### Calculation of density of states near the Fermi level and transverse speed of sound for crystals that contain tin

The density of states near the Fermi level and transverse speed of sound of 11 crystals that contain tin were obtained from PBE calculations performed with the unnamed plane-wave code and are collected in the table.

| crystal | DOS within 0.2 eV of the Fermi level (states/eV per atom) | transverse speed of sound (km/s) |
|---|---|---|
| AlSn (WC type) | 0.41 | 1.91 |
| PdPtSn2 (P-3m1) | 0.44 | 1.80 |
| YSn3 (Cu3Au type) | 0.56 | 1.52 |
| Y2InSn5 (I4/mmm) | 0.50 | 1.65 |
| NaLiSn4As4 (P2/m) | 0.33 | 1.66 |
| Sr2NbSnO6 (P4/mmm) | 0.30 | 3.58 |
| MgAuSn (half-Heusler) | 0.35 | 1.81 |
| Ge7Sn (P-43m) | 0.05 | 2.74 |
| GeSnPbC (Pmm2) | 0.37 | 1.63 |
| LuAuSn (half-Heusler) | 0.08 | 1.93 |
| ZnSnPF (P4/mmm) | 0.38 | 1.95 |

The transverse speed of sound ranges from 1.52 km/s for YSn3 to 3.58 km/s for Sr2NbSnO6. The transverse speed of sound and the density of states near the Fermi level are found to change in opposite directions in most cases. Not every pair fits. For AlSn the transverse speed of sound is 1.91 km/s and the density of states near the Fermi level is 0.41 states/eV per atom. For NaLiSn4As4 they are 1.66 km/s and 0.33 states/eV per atom. The density of states near the Fermi level of AlSn is higher, although its transverse speed of sound is higher. An exception is likewise recorded for PdPtSn2 relative to GeSnPbC. The higher transverse speed of sound belongs to PdPtSn2, at 1.80 km/s against 1.63 km/s, yet a density of states near the Fermi level of 0.44 states/eV per atom is obtained for PdPtSn2, which is higher than the 0.37 states/eV per atom of GeSnPbC. A pair with closely matching transverse speeds of sound is formed by AlSn (1.91 km/s) and LuAuSn (1.93 km/s). Their densities of states near the Fermi level are nevertheless clearly apart, at 0.41 states/eV per atom and 0.08 states/eV per atom.